For 10 crystals of three elements, bulk modulus, density, mean nearest-neighbour distance and Young's modulus were computed at the rigid-ion Morse level with LAMMPS 22 Jul 2025, as listed below.

```
crystal          bulk modulus (GPa)  density (g/cm³)  mean nearest-neighbour distance (Å)  Young's modulus (GPa)
MgCo2O3 (P3m1)               117.36            4.383                               1.9822                  88.60
TiGeO4 (Pmmm)                252.90            5.146                               1.9125                 367.07
SrZrO3 (P4/mbm)              163.10            5.335                               2.2075                 246.80
MgAl2O4 (R3m)                213.54            3.637                               1.8507                 235.28
Er2Si2O7 (C2/m)              148.17            5.859                               1.7186                 177.42
ZnCoO2 (P-4m2)               133.67            5.486                               1.9693                  97.27
MgCoO2 (Ama2)                106.66            3.809                               1.9620                  52.26
Mg2Zn3O5 (Imm2)              138.68            4.555                               1.9674                  95.86
SiGeO4 (Cmmm)                294.71            5.141                               1.8345                 385.63
ZrGeO4 (P2/c)                204.91            5.167                               1.8751                 162.86
```

Crystals with a higher bulk modulus mostly have a higher Young's modulus as well. The trend breaks for MgAl2O4 and SrZrO3. Although the bulk modulus of MgAl2O4 is higher, at 213.54 GPa against 163.10 GPa, its Young's modulus of 235.28 GPa is lower than the 246.80 GPa of SrZrO3.

The Young's modulus is highest for SiGeO4 at 385.63 GPa and lowest for MgCoO2 at 52.26 GPa. Mean Young's modulus: 305.19 GPa for the 3 entries that contain germanium, 141.93 GPa for the rest.